Calculated band gap, formation energy and mean nearest-neighbour distance for crystals that contain tin

VASP was used to calculate the band gap, formation energy and mean nearest-neighbour distance of 10 crystals that contain tin with rev-vdW-DF2, and the results were entered in the table.

```
crystal             band gap (eV)  formation energy (eV/atom)  mean nearest-neighbour distance (Å)
GeSn3Se4 (Cmc2_1)            0.60                      -0.415                                2.685
GeSnSe2 (P2_1/c)             0.63                      -0.359                                2.643
PbSnS2 (P4mm)                0.43                      -0.489                                2.778
Nb3Ni3Si2GeSn (Pm)           0.00                      -0.335                                2.400
ZnSn7S8 (Cm)                 0.60                      -0.553                                2.561
Sn6Se11S (Cm)                0.37                      -0.352                                2.723
PtSnSe4 (P2/m)               0.00                      -0.378                                2.578
NbSn4Se2S8 (P3m1)            0.00                      -0.570                                2.592
GeSnO2 (I4mm)                0.70                      -1.331                                2.123
CdCu2SnO4 (I4mm)             0.00                      -0.868                                2.063
```

Between the formation energy and the band gap, the table revealed no consistent tendency.